Calculated values of effective hole mass, effective electron mass and band gap are given for 9 crystals that contain calcium. The calculations used PBE in CP2K 2026.2. The mean atomic mass column follows directly from each formula and was not calculated. Measured band gaps are usually larger than those calculated with PBE.

```json
[
  {"crystal": "BaCaH4", "structure": "Pmn2_1", "hole mass (mₑ)": 1.382, "mean atomic mass (u)": 30, "electron mass (mₑ)": 1.06, "band gap (eV)": 2.56},
  {"crystal": "CaSnB2O6", "structure": "R-3", "hole mass (mₑ)": 2.919, "mean atomic mass (u)": 28, "electron mass (mₑ)": 0.71, "band gap (eV)": 3.66},
  {"crystal": "CaSnS3", "structure": "R3m", "hole mass (mₑ)": 1.014, "mean atomic mass (u)": 51, "electron mass (mₑ)": 0.55, "band gap (eV)": 0.33},
  {"crystal": "CaBHO3", "structure": "P2_1/c", "hole mass (mₑ)": 3.065, "mean atomic mass (u)": 17, "electron mass (mₑ)": 0.52, "band gap (eV)": 4.94},
  {"crystal": "Ba4CaO5", "structure": "I4/mmm", "hole mass (mₑ)": 1.063, "mean atomic mass (u)": 67, "electron mass (mₑ)": 0.49, "band gap (eV)": 2.10},
  {"crystal": "Sr7CaHf8O24", "structure": "Pm-3m", "hole mass (mₑ)": 1.225, "mean atomic mass (u)": 62, "electron mass (mₑ)": 0.48, "band gap (eV)": 3.74},
  {"crystal": "CaLiP", "structure": "P-62m", "hole mass (mₑ)": 0.328, "mean atomic mass (u)": 26, "electron mass (mₑ)": 0.35, "band gap (eV)": 1.54},
  {"crystal": "Ca3Ga2N4", "structure": "C2/c", "hole mass (mₑ)": 0.534, "mean atomic mass (u)": 35, "electron mass (mₑ)": 0.24, "band gap (eV)": 1.89},
  {"crystal": "CaZn3Cd2O6", "structure": "P3m1", "hole mass (mₑ)": 0.492, "mean atomic mass (u)": 46, "electron mass (mₑ)": 0.15, "band gap (eV)": 0.46}
]
```

The effective electron mass of BaCaH4 is the largest in the table, at 1.06 mₑ, and that of CaZn3Cd2O6 the smallest, at 0.15 mₑ. As a tendency, a larger effective electron mass goes with a larger effective hole mass. For BaCaH4 and CaBHO3 the order is different: BaCaH4 has the larger effective electron mass (1.06 mₑ versus 0.52 mₑ), while its effective hole mass (1.382 mₑ) is smaller than that of CaBHO3 (3.065 mₑ). CaSnS3 relative to Sr7CaHf8O24 is a further case. Its effective electron mass is larger (0.55 mₑ and 0.48 mₑ respectively), whereas its effective hole mass is smaller (1.014 mₑ and 1.225 mₑ respectively).